Crystals of space group I4_1md: computed density and mean nearest-neighbour distance

For 14 crystals of space group I4_1md, the density and mean nearest-neighbour distance were obtained from PET-MAD-S 1.6+D3(BJ) calculations carried out in UPET 0.3.1, and the results are compiled below. The mean atomic mass column is determined by the formula of each crystal, not by the calculations.

```
crystal  density (g/cm³)  mean nearest-neighbour distance (Å)  mean atomic mass (u)
SiGeO4               5.4                                1.779                    27
HfSiO4               7.4                                1.799                    45
SnSiO4               5.9                                1.801                    35
NbNO                 5.3                                1.942                    41
MgZnF4               4.1                                1.987                    28
CaMgF4               3.0                                2.016                    23
TaN                 15.2                                2.201                    97
NbN                  8.2                                2.217                    53
LaAgSeO              7.1                                2.363                    85
TaP                 11.4                                2.512                   106
NbP                  6.6                                2.527                    62
TaAs                12.5                                2.599                   128
NbAs                 8.1                                2.606                    84
Ba2S3                4.3                                2.696                    74
```

With 2.696 Å, the mean nearest-neighbour distance of Ba2S3 is the largest in the set. The smallest mean nearest-neighbour distance, 1.779 Å, is calculated for SiGeO4. As a general tendency, crystals whose mean atomic mass is higher also have a larger mean nearest-neighbour distance.

An exception is provided by HfSiO4 and CaMgF4: HfSiO4 has the higher mean atomic mass (45 u against 23 u), yet its mean nearest-neighbour distance is smaller (1.799 Å against 2.016 Å). The series TaN 2.201 Å, TaP 2.512 Å, TaAs 2.599 Å shows the mean nearest-neighbour distance growing at each step as one element is replaced by the next heavier member of its group.